Below are 10 films that contain antimony. For each, the table gives minimum direct gap, electron affinity and ionisation energy, calculated with LDA in SIESTA. All structures come from an earlier relaxation with r2SCAN.

```
crystal	crystal structure	film	minimum direct gap (eV)	electron affinity (eV)	ionisation energy (eV)
GaIn2Sb3(010)	Imm2	13.5 Å	0.290	4.23	4.52
Ga2InSb3(100)	I-4m2	8.8 Å	0.508	4.08	4.58
GaSb(10-10)	wurtzite	3.7 Å	1.592	3.82	5.07
GeSnSb2Te5(010)	Cm	6.2 Å	0.906	3.94	4.79
Na3SbS4(001)	I-43m	17.8 Å	1.891	4.16	6.05
Ga2InB2Sb5(11-20)	R3m	4.1 Å	1.194	4.03	5.16
Ga3Sb2P(100)	Imm2	4.2 Å	1.521	3.86	5.14
ScNiSb(110)	half-Heusler	8.5 Å	0.165	3.68	3.84
CdSb(010)	Pbca	4.1 Å	1.219	3.66	4.61
In2SbAs(11-20)	P3m1	8.9 Å	0.947	4.09	5.04
```

As a rule, a larger minimum direct gap goes with a higher ionisation energy. Some crystals may not follow it. Not every crystal fits. GaSb(10-10) has a larger minimum direct gap than Ga2InB2Sb5(11-20) (1.592 eV against 1.194 eV), but a lower ionisation energy (5.07 eV against 5.16 eV). Compare the two ends. Na3SbS4(001) shows the largest minimum direct gap, 1.891 eV. ScNiSb(110) shows the smallest minimum direct gap, 0.165 eV.